The calculations used PBE in Quantum ESPRESSO and cover 13 point defects in crystals that contain tungsten. For each, the table gives the outward shift of the neighbours, defect formation energy and density of states near the Fermi level.

| crystal | crystal structure | defect | mean outward shift of neighbours (Å) | defect formation energy (eV) | DOS within 0.4 eV of the Fermi level (states/eV per atom) |
|---|---|---|---|---|---|
| W3Si4Ge2 | I4/mmm | Ge vacancy, cell of 35 atoms | -0.064 | 1.603 | 0.3 |
| Ru6WMo | P-6m2 | W-on-Ru antisite (site 2 of 2), cell of 24 atoms | 0.019 | 0.417 | 0.9 |
| Ti3WSi4 | Pmm2 | Si-on-W antisite, cell of 32 atoms | -0.003 | 0.672 | 0.5 |
| TaWCN | Pmm2 | N-on-C antisite, cell of 32 atoms | 0.006 | -0.679 | 0.1 |
| WMo3N4 | P-6m2 | N vacancy (next to 6 Mo), cell of 31 atoms | -0.008 | 1.314 | 0.4 |
| WMoN2 | P3m1 | Mo-on-W antisite (site 1 of 2), −2% biaxial strain in the (0001) plane, cell of 32 atoms | 0.011 | -0.350 | 0.4 |
| Rh3W | P6_3/mmc | W vacancy, +1% biaxial strain in the (0001) plane, cell of 23 atoms | 0.007 | 1.666 | 0.9 |
| PtW | P4/mmm | Pt vacancy, cell of 31 atoms | -0.057 | 2.455 | 0.7 |
| TaW2N3 | P-6m2 | W vacancy, cell of 23 atoms | 0.046 | -2.096 | 0.2 |
| W2Si3Ge | Amm2 | Si vacancy (next to 5 Si and 5 W), cell of 35 atoms | -0.026 | 2.325 | 0.3 |
| HfWO4 | P4/mmm | O vacancy, cell of 23 atoms | -0.132 | 2.992 | 0.4 |
| ZrHfW4 | F-43m | W-on-Zr antisite, cell of 24 atoms | -0.017 | 1.605 | 0.5 |
| TiWSi2 | Imm2 | Ti vacancy, cell of 31 atoms | -0.067 | 2.485 | 0.5 |

Across the table, the outward shift of the neighbours spans from -0.132 Å for the O vacancy in HfWO4 up to 0.046 Å for the W vacancy in TaW2N3. The defect formation energy mostly decreases as the outward shift of the neighbours increases, so a larger outward shift of the neighbours usually means a lower defect formation energy. The tendency does not hold for the W vacancy in Rh3W and the N vacancy in WMo3N4. Although the W vacancy in Rh3W has a larger outward shift of the neighbours, 0.007 Å compared with -0.008 Å, its defect formation energy of 1.666 eV is higher than the 1.314 eV of the N vacancy in WMo3N4. The W-on-Ru antisite in Ru6WMo and the N-on-C antisite in TaWCN likewise run against the tendency. With 0.019 Å, the W-on-Ru antisite in Ru6WMo has a larger outward shift of the neighbours than the N-on-C antisite in TaWCN, which has 0.006 Å. Nevertheless, the defect formation energy of the W-on-Ru antisite in Ru6WMo is higher: 0.417 eV versus -0.679 eV. Averaged over the 4 crystals that contain nitrogen, the outward shift of the neighbours is 0.014 Å, against -0.038 Å for the rest. Only neutral defects are treated. The energies assume that atoms are exchanged with the pure elements.